Calculated data: bulk modulus, elastic constant C11 and shear modulus of 15 crystals of space group R3m. Method: PET-OMAD-S+D3(BJ). Program: UPET.

```
crystal,bulk modulus (GPa),C11 (GPa),shear modulus (GPa)
Sc2AlGa2N5,229.18,457,156.09
Si7SnC8,205.43,439,151.79
YAl2InN4,200.05,395,129.58
Y2Al2Ga3N7,209.82,405,115.16
AlBAsN,154.94,305,89.83
Al2GaIn2N5,168.87,284,76.22
YInB2N4,89.13,312,57.88
ZrSiC2,166.55,282,54.71
Ga5In2P7,78.67,136,38.29
Ga7Sb2As5,63.66,114,33.94
Sb2TeSeS,39.65,69,21.73
Sb2Te2S,49.27,76,19.99
In5SbP4,62.84,98,19.80
In5BiSb4,41.81,72,19.46
Mg5TeS4,53.68,79,15.26
```

The elastic constant C11 of Sc2AlGa2N5 is 457 GPa, the highest here. The elastic constant C11 of Sb2TeSeS is 69 GPa, the lowest here. The bulk modulus follows the elastic constant C11 in most cases. A higher elastic constant C11 tends to mean a higher bulk modulus. YInB2N4 goes against this: its elastic constant C11 is higher than that of Al2GaIn2N5 (312 GPa against 284 GPa), yet its bulk modulus is lower (89.13 GPa against 168.87 GPa). Mean elastic constant C11: 86 GPa for the 5 crystals that contain antimony, 309 GPa for the rest.